## Comparison of crystals of two elements by mean nearest-neighbour distance, density, effective electron mass and minimum direct gap

Below are 11 crystals of two elements with their mean nearest-neighbour distance, density, effective electron mass and minimum direct gap, each calculated in VASP using r2SCAN+D3(BJ).

| crystal | structure | mean nearest-neighbour distance (Å) | density (g/cm³) | electron mass (mₑ) | minimum direct gap (eV) |
|---|---|---|---|---|---|
| H2Se | P4_2nm | 1.4799 | 2.70 | 0.3 | 4.1 |
| AlN | wurtzite | 1.8811 | 3.31 | 0.3 | 5.0 |
| SiP2 | Pbam | 2.2408 | 2.46 | 0.3 | 1.3 |
| SnSe2 | CdI2 type | 2.7125 | 5.83 | 0.3 | 1.5 |
| SnO | Pmn2_1 | 2.1210 | 5.83 | 0.4 | 2.4 |
| GaS | P6_3mc | 2.3258 | 3.94 | 0.5 | 2.2 |
| GaS | P-6m2 | 2.3255 | 3.94 | 0.5 | 2.3 |
| SiO2 | P2_1 | 1.6066 | 2.31 | 0.5 | 6.4 |
| CF4 | C2/c | 1.3335 | 2.45 | 0.7 | 10.6 |
| SiBr4 | P2_1/c | 2.1937 | 3.46 | 0.7 | 4.8 |
| AsCl3 | P2_12_12_1 | 2.1915 | 2.72 | 1.1 | 4.5 |

A larger minimum direct gap mostly comes with a smaller mean nearest-neighbour distance. Not every pair follows the rule. The minimum direct gap of AlN is larger than that of H2Se, 5.0 eV against 4.1 eV, yet its mean nearest-neighbour distance, 1.8811 Å, is larger than that of H2Se, 1.4799 Å. A further exception involves GaS (P6_3mc) and SiP2. Of the two, GaS (P6_3mc) has the larger minimum direct gap (2.2 eV versus 1.3 eV) and yet the larger mean nearest-neighbour distance (2.3258 Å versus 2.2408 Å). The minimum direct gap is largest for CF4, at 10.6 eV, and smallest for SiP2, at 1.3 eV.